Elastic constant C12 and elastic constant C11 of crystals that contain hafnium

For 9 crystals that contain hafnium we calculated the elastic constant C12 and elastic constant C11 with PET-OMat-S, using UPET. The results are collected in the table below. The mean atomic mass is listed for reference only. It is taken from the formula and was not calculated.

| crystal | structure | C12 (GPa) | C11 (GPa) | mean atomic mass (u) |
|---|---|---|---|---|
| HfCdBi2 | R-3m | 54 | 62 | 177.2 |
| HfAl2 | cubic Laves | 56 | 246 | 77.5 |
| Hf2Si4Ge5C | P3m1 | 57 | 67 | 70.4 |
| Hf4AlN3 | P6_3/mmc | 111 | 344 | 97.9 |
| HfMnP | P4/nmm | 173 | 316 | 88.1 |
| Hf2V2SiGe | P4mm | 175 | 194 | 93.3 |
| HfNb2C | P6_3/mmc | 201 | 170 | 94.1 |
| HfTiN2 | P4/mmm | 209 | 443 | 63.6 |
| HfNb5CN5 | P4mm | 276 | 459 | 60.4 |

In most rows, a higher elastic constant C11 is paired with a higher elastic constant C12. Treat this as a tendency, not a rule. A counterexample: Hf4AlN3 (elastic constant C11 344 GPa, elastic constant C12 111 GPa) and HfNb2C (elastic constant C11 170 GPa, elastic constant C12 201 GPa). The elastic constant C11 of Hf4AlN3 is higher, yet its elastic constant C12 is lower. The elastic constant C12 spans a range from 54 GPa for HfCdBi2 up to 276 GPa for HfNb5CN5.